## Band gap and effective hole mass of crystals of four elements

Each row is one of 6 crystals of four elements. The columns give the band gap and effective hole mass. These were calculated in VASP with PBEsol.

| crystal | band gap (eV) | hole mass (mₑ) |
|---|---|---|
| TiZnCu2S4 (Pmn2_1) | 0.9 | 0.860 |
| Sr3VMnO8 (R3m) | 1.1 | 3.314 |
| LiIn2CuTe4 (I-4) | 0.6 | 0.194 |
| YSc2AlN4 (P1) | 0.5 | 0.402 |
| YGaInN3 (Cm) | 1.7 | 1.732 |
| Y2ScInN4 (Cm) | 0.9 | 0.565 |

The band gap is largest for YGaInN3 (1.7 eV) and smallest for YSc2AlN4 (0.5 eV). The band gap and the effective hole mass tend to rise together. A larger band gap mostly goes with a larger effective hole mass. Compare LiIn2CuTe4 and YSc2AlN4. LiIn2CuTe4 has a larger band gap, 0.6 eV against 0.5 eV. Yet its effective hole mass is smaller, 0.194 mₑ against 0.402 mₑ.